# Debye temperature, longitudinal speed of sound, formation energy and Poisson's ratio across crystals of space group Cmmm, calculated values

I ran PET-OMat-S calculations in UPET for 14 crystals of space group Cmmm and collected their Debye temperature, longitudinal speed of sound, formation energy and Poisson's ratio in the table below.

| crystal | elastic Debye temperature (K) | longitudinal speed of sound (km/s) | formation energy (eV/atom) | Poisson's ratio |
|---|---|---|---|---|
| FeCoPt2 | 339 | 4.13 | -0.1758 | 0.223 |
| Ta3ZnGa | 346 | 4.75 | -0.1024 | 0.269 |
| MnFe6Pt | 375 | 4.95 | -0.0018 | 0.314 |
| Al6CuPt3Rh2 | 328 | 4.98 | -0.8780 | 0.354 |
| Co2NiPt | 405 | 4.98 | -0.0314 | 0.263 |
| Fe2Ni9Pt | 439 | 5.50 | -0.0749 | 0.294 |
| Mn3Co2RuGe6 | 450 | 5.84 | -0.1651 | 0.253 |
| CrNi5 | 498 | 6.03 | -0.0069 | 0.283 |
| Al6CoRh5 | 483 | 6.32 | -0.9948 | 0.289 |
| Al6NiCu2Ru3 | 512 | 6.42 | -0.5779 | 0.259 |
| HfNbCo4Si4 | 497 | 6.42 | -0.6564 | 0.282 |
| Hf2TiVN4 | 550 | 6.51 | -1.5769 | 0.271 |
| YSc2AlN4 | 735 | 8.58 | -1.6190 | 0.236 |
| Ti8CN3 | 712 | 8.61 | -1.2011 | 0.243 |

Crystals with a higher longitudinal speed of sound tend to have a lower formation energy, though not in every case. An example against the trend: CrNi5 has a higher longitudinal speed of sound than FeCoPt2, 6.03 km/s compared with 4.13 km/s, and still a higher formation energy, -0.0069 eV/atom compared with -0.1758 eV/atom. With values of 4.95 km/s and 4.98 km/s, MnFe6Pt and Al6CuPt3Rh2 are almost equal in longitudinal speed of sound, yet their formation energy differs clearly: -0.0018 eV/atom against -0.8780 eV/atom. MnFe6Pt has the highest formation energy in the table, at -0.0018 eV/atom, and YSc2AlN4 the lowest formation energy, at -1.6190 eV/atom. Taking only the 3 crystals that contain nitrogen, I get a mean formation energy of -1.4657 eV/atom, compared with -0.3332 eV/atom for all other entries.